## Density and volume per atom of crystals that contain iridium

Calculated data: density and volume per atom of 18 crystals that contain iridium. Method: LDA. Program: unnamed code.

```
crystal             density (g/cm³)  volume per atom (Å³)
IrO2 (rutile)                12.082                  10.3
CoPdIr2Si8 (Cmmm)             7.457                  14.4
Mn3Ir (P6_3/mmc)             13.450                  11.0
NiIrGe2 (Pmc2_1)             11.787                  14.0
Ti3IrSi4 (Pm)                 6.739                  13.8
Nb2PtIrW2Mo2 (P1)            15.166                  15.5
Ir4C (Pm-3m)                 20.199                  12.8
Nb2PtIrW4 (Pm)               17.435                  15.6
NiIr (R-3m)                  17.128                  12.2
MnAlNiIr (Pmmm)              11.178                  12.4
Sc3HfIr8 (R3m)               15.973                  16.0
Nb2PtIrMo4 (Pm)              12.878                  15.4
Ir7Si2Ge2 (P3m1)             15.899                  14.7
NiCu7Ag2Ir2 (Pmm2)           12.465                  12.3
Ti2CuIr (P2_1/m)             10.427                  14.0
CoIr2RuSi8 (P2/m)             7.504                  14.2
Al2CuIr (Cmmm)                8.328                  15.4
Cr3Fe3Ir2 (P-6m2)            13.147                  11.2
```

Sorting by density does not put the volume per atom in any clear order. For density: take the mean atomic mass in u, divide by the volume per atom in Å³, and multiply by 1.6605. The result is in g/cm³. Split the table by whether the crystals contain silicon. The 4 that do have a mean density of 9.400 g/cm³. The others average 13.689 g/cm³. Ir4C has the highest density in the table, 20.199 g/cm³. Ti3IrSi4 has the lowest density, 6.739 g/cm³. Not every crystal here is known to be makeable. Some are only hypothetical.